# Exercise: bulk modulus, Debye temperature and band gap for a set of crystals that contain lutetium

Using VASP with LDA, the bulk modulus, Debye temperature and band gap were calculated for each of 7 crystals that contain lutetium, and the table records the results.

| crystal | structure | bulk modulus (GPa) | elastic Debye temperature (K) | band gap (eV) |
|---|---|---|---|---|
| LuTaSi2O8 | I-4m2 | 238.8 | 594 | 3.545 |
| LuAl2GaO6 | R3 | 212.1 | 595 | 4.384 |
| LuTaO4 | I-4m2 | 190.7 | 332 | 2.632 |
| LuYO3 | P3m1 | 172.6 | 381 | 4.297 |
| LuGaO3 | R3c | 169.8 | 428 | 3.710 |
| LaLuO3 | P3m1 | 149.7 | 287 | 4.109 |
| LuInN2 | P3m1 | 132.9 | 294 | 0.862 |

Of all entries, LuAl2GaO6 had the highest Debye temperature (595 K) and LaLuO3 the lowest Debye temperature (287 K). On the whole, the Debye temperature was higher where the bulk modulus was higher. Comparing LuTaO4 with LuGaO3 gave a counterexample. The bulk modulus of LuTaO4, 190.7 GPa, was higher than that of LuGaO3, 169.8 GPa, whereas its Debye temperature, 332 K, was lower than the 428 K found for LuGaO3. Calculations with LDA usually give band gaps that are smaller than those found by measurement.